**Crystals of space group P-3m1, basal-plane Drude plasma energy and lattice parameter c**

For 10 crystals of space group P-3m1 we now have basal-plane Drude plasma energy and lattice parameter c, calculated at the PBEsol level in the unnamed code. They are all in the table.

| crystal | basal-plane Drude plasma energy (eV) | c (Å) |
|---|---|---|
| Zr3CN2 | 7.21 | 7.95 |
| Hf3CN2 | 7.67 | 7.85 |
| Sc2ZrN3 | 5.51 | 7.79 |
| Sc2HfN3 | 5.74 | 7.76 |
| Sc2TiN3 | 5.04 | 7.60 |
| Ti3CN2 | 6.58 | 7.33 |
| Ti3Al2Mo | 1.63 | 5.47 |
| Ti3Cu2Mo | 3.80 | 5.29 |
| Ti3MoGe2 | 2.91 | 5.27 |
| Ti3MoSi2 | 3.08 | 5.21 |

The basal-plane Drude plasma energy of Hf3CN2 is highest in the table at 7.67 eV, while that of Ti3Al2Mo is lowest at 1.63 eV. In most cases the crystal with the larger lattice parameter c also has the higher basal-plane Drude plasma energy. Sc2ZrN3 and Ti3CN2 don't fit this. The lattice parameter c of Sc2ZrN3 is larger (7.79 Å vs. 7.33 Å), but its basal-plane Drude plasma energy of 5.51 eV is lower than the 6.58 eV of Ti3CN2. Ti3Al2Mo and Ti3MoSi2 are another exception: Ti3Al2Mo has the larger lattice parameter c (5.47 Å against 5.21 Å), yet its basal-plane Drude plasma energy is lower than that of Ti3MoSi2 (1.63 eV against 3.08 eV). On average, the basal-plane Drude plasma energy is 2.85 eV for the 4 crystals that contain molybdenum and 6.29 eV for the others. Where only one element changes down a group, the basal-plane Drude plasma energy goes up every time: Ti3CN2 6.58 eV, Zr3CN2 7.21 eV, Hf3CN2 7.67 eV.